Values of mean nearest-neighbour distance and c-axis Drude plasma energy in crystals that contain zirconium

The mean nearest-neighbour distance and c-axis Drude plasma energy in this table rest on calculations with PBEsol in the unnamed code and cover 8 crystals that contain zirconium.

| crystal | structure | mean nearest-neighbour distance (Å) | c-axis Drude plasma energy (eV) |
|---|---|---|---|
| ZrH | P4_2/mmc | 2.025 | 5.2 |
| ZrVC2 | P-6m2 | 2.120 | 5.0 |
| ZrWN | P4/nmm | 2.189 | 3.2 |
| ZrWC2 | P-6m2 | 2.207 | 4.4 |
| Zr2C | R-3m | 2.280 | 3.1 |
| ZrInN2 | P4/mmm | 2.299 | 5.4 |
| ZrF2 | I4/mmm | 2.305 | 5.1 |
| ZrVSi2 | P4/mmm | 2.546 | 3.6 |

The table places ZrInN2 at the top in c-axis Drude plasma energy with 5.4 eV and Zr2C at the bottom with 3.1 eV. The c-axis Drude plasma energy and the mean nearest-neighbour distance show no clear relation in this table.